Density, volume per atom, shear modulus and longitudinal speed of sound of crystals of four elements

The density, volume per atom, shear modulus and longitudinal speed of sound given below for 12 crystals of four elements come from calculations with SevenNet-0 in SevenNet 0.13.0.

\begin{tabular}{lrrrr}
\hline
crystal & density (g/cm³) & volume per atom (Å³) & shear modulus (GPa) & longitudinal speed of sound (km/s) \\
\hline
SiGeSn2O8 (Immm) & 6.0 & 10.7 & 107.0 & 7.69 \\
TaInSi2O8 (I-4m2) & 6.1 & 10.9 & 81.9 & 7.31 \\
Sr2TiNbO6 (Fm-3m) & 5.3 & 13.0 & 77.3 & 7.08 \\
BaSr2Nb3O9 (P-3m1) & 5.9 & 13.9 & 70.2 & 6.72 \\
YScTa2O8 (P2) & 6.8 & 12.6 & 53.9 & 5.62 \\
ZrHf4W3C8 (Cm) & 12.8 & 11.8 & 98.2 & 5.60 \\
Zn2Be2SeS3 (P3m1) & 3.7 & 18.2 & 33.5 & 5.56 \\
LaCN2F (Cmcm) & 4.9 & 13.5 & 34.6 & 5.36 \\
Zr3Ni2PdSi3 (P3m1) & 6.0 & 17.8 & 20.6 & 5.20 \\
Ba2NbInO6 (Amm2) & 6.3 & 15.3 & 51.7 & 5.19 \\
ZrHfCr2W2 (Imm2) & 12.1 & 16.9 & 42.4 & 4.58 \\
NaZn2TlF6 (Pmm2) & 5.5 & 14.2 & 25.6 & 4.20 \\
\hline
\end{tabular}

- SiGeSn2O8 stands out with the highest shear modulus, 107.0 GPa, whereas the lowest value, 20.6 GPa, is found for Zr3Ni2PdSi3.
- The volume per atom and the shear modulus broadly move in opposite directions: a larger volume per atom usually comes with a lower shear modulus.
- Ba2NbInO6 and LaCN2F go against this tendency: with a volume per atom of 15.3 Å³, Ba2NbInO6 exceeds LaCN2F (13.5 Å³) in this respect, yet its shear modulus, 51.7 GPa, is higher than that of LaCN2F, 34.6 GPa.
- ZrHfCr2W2 likewise breaks the pattern when set beside NaZn2TlF6. With 16.9 Å³, its volume per atom is larger than the 14.2 Å³ of NaZn2TlF6, but its shear modulus (42.4 GPa) is higher than that of NaZn2TlF6 (25.6 GPa).
- Taken as a group, the 6 crystals that contain oxygen average 73.7 GPa in shear modulus, against 42.5 GPa for all other entries.